The 9 films that contain aluminium below are listed with their surface energy and mean nearest-neighbour distance, computed by EAM in LAMMPS 22 Jul 2025.

```json
[
  {"crystal": "AlAg(10-10)", "crystal structure": "P-3m1", "film": "5.1 Å", "surface energy (J/m²)": 0.98, "mean nearest-neighbour distance (Å)": 2.7964},
  {"crystal": "TiAl4(11-20)", "crystal structure": "R-3m", "film": "7.3 Å", "surface energy (J/m²)": 0.99, "mean nearest-neighbour distance (Å)": 2.7165},
  {"crystal": "Al3Cu2(11-20)", "crystal structure": "P-3m1", "film": "4.1 Å", "surface energy (J/m²)": 1.09, "mean nearest-neighbour distance (Å)": 2.4662},
  {"crystal": "TiAl2(001)", "crystal structure": "I4_1/amd", "film": "18.2 Å", "surface energy (J/m²)": 1.09, "mean nearest-neighbour distance (Å)": 2.8217},
  {"crystal": "TiAl(11-20)", "crystal structure": "WC type", "film": "5.7 Å", "surface energy (J/m²)": 1.26, "mean nearest-neighbour distance (Å)": 2.7394},
  {"crystal": "AlCuAg(11-20)", "crystal structure": "P3m1", "film": "5.6 Å", "surface energy (J/m²)": 1.28, "mean nearest-neighbour distance (Å)": 2.5903},
  {"crystal": "TiAlCu2(110)", "crystal structure": "P4mm", "film": "10.3 Å", "surface energy (J/m²)": 1.35, "mean nearest-neighbour distance (Å)": 2.5776},
  {"crystal": "AlCoAgPt(110)", "crystal structure": "F-43m", "film": "6.4 Å", "surface energy (J/m²)": 1.38, "mean nearest-neighbour distance (Å)": 2.5400},
  {"crystal": "AlNi(10-10)", "crystal structure": "R-3m", "film": "7.0 Å", "surface energy (J/m²)": 1.78, "mean nearest-neighbour distance (Å)": 2.4362}
]
```

- The table shows a broad inverse relation between mean nearest-neighbour distance and surface energy: a larger mean nearest-neighbour distance usually accompanies a lower surface energy.
- Counter to this, AlCuAg(11-20) combines a larger mean nearest-neighbour distance than Al3Cu2(11-20) (2.5903 Å against 2.4662 Å) with a higher surface energy (1.28 J/m² against 1.09 J/m²).
- Of the crystals listed, AlNi(10-10) has the highest surface energy (1.78 J/m²) and AlAg(10-10) the lowest (0.98 J/m²).